**Calculated mean nearest-neighbour distance and surface energy of films that contain oxygen**

The table below lists the mean nearest-neighbour distance and surface energy of 9 films that contain oxygen, which I calculated with rigid-ion Morse in LAMMPS 22 Jul 2025.

\begin{tabular}{lrrrr}
\hline
crystal & crystal structure & film & mean nearest-neighbour distance (Å) & surface energy (J/m²) \\
\hline
BaSrO2(110) & P4/mmm & 5.4 Å & 2.601 & 0.553 \\
MgZnO2(010) & Pmmn & 8.5 Å & 2.089 & 1.058 \\
MgO(10-10) & P6\_3/mmc & 12.1 Å & 2.011 & 1.084 \\
SnO2(100) & I4/m & 10.7 Å & 2.010 & 1.263 \\
MnO(110) & rock salt & 4.7 Å & 2.176 & 1.762 \\
SiGeO4(010) & Cmmm & 9.3 Å & 1.781 & 1.952 \\
ZnSnO3(10-11) & R-3 & 8.9 Å & 1.962 & 2.504 \\
SiO2(0001) & P3\_121 & 5.5 Å & 1.512 & 2.652 \\
GeO2(001) & P4\_2/mnm & 7.3 Å & 1.782 & 2.654 \\
\hline
\end{tabular}

On the whole, crystals with a larger mean nearest-neighbour distance have a lower surface energy, though the rule is not strict. Not every pair fits. For MnO(110) and MgO(10-10) the mean nearest-neighbour distance is 2.176 Å and 2.011 Å, the surface energy 1.762 J/m² and 1.084 J/m², so MnO(110) has the higher surface energy in spite of its larger mean nearest-neighbour distance. If we sort the table by mean nearest-neighbour distance, SiO2(0001) comes at one end with 1.512 Å and BaSrO2(110) at the other with 2.601 Å.